For 11 crystals of space group R3m that contain arsenic we calculated the elastic constant C11, elastic constant C12, elastic constant C13 and estimated Vickers hardness with PET-OMat-S, using UPET, and the results are collected in the table below. Calculations of this kind do not show whether all of these crystals can be made, and some of them exist only on paper.

| crystal | C11 (GPa) | C12 (GPa) | C13 (GPa) | estimated Vickers hardness (GPa) |
|---|---|---|---|---|
| Al2In3Sb4As | 73.6 | 28.87 | 23 | 3.22 |
| In4SbAsP2 | 81.0 | 29.21 | 27 | 3.74 |
| AlGa4Sb3As2 | 93.7 | 29.59 | 23 | 4.55 |
| AlIn3SbAs3 | 80.5 | 29.85 | 26 | 3.64 |
| Al4Ga3Sb5As2 | 92.4 | 29.97 | 25 | 4.41 |
| Al3GaSb3As | 95.3 | 31.19 | 26 | 4.52 |
| Ga4SbAsP2 | 110.2 | 32.66 | 29 | 5.48 |
| Al6GaSb2As5 | 108.8 | 34.15 | 30 | 5.29 |
| Al3Ga4As7 | 121.5 | 37.36 | 29 | 5.91 |
| Al4SbAsP2 | 115.8 | 38.61 | 37 | 5.46 |
| B4SbAsP2 | 282.6 | 56.64 | 42 | 16.90 |

As a rule, though not in every case, the crystals with a higher estimated Vickers hardness are also those with a higher elastic constant C11. AlGa4Sb3As2 and Al3GaSb3As run against this tendency. Although the estimated Vickers hardness of AlGa4Sb3As2 is higher, 4.55 GPa as against 4.52 GPa, its elastic constant C11 (93.7 GPa) is lower than that of Al3GaSb3As (95.3 GPa). The mean estimated Vickers hardness is 4.62 GPa among the 8 crystals that contain aluminium and 8.71 GPa among those that do not.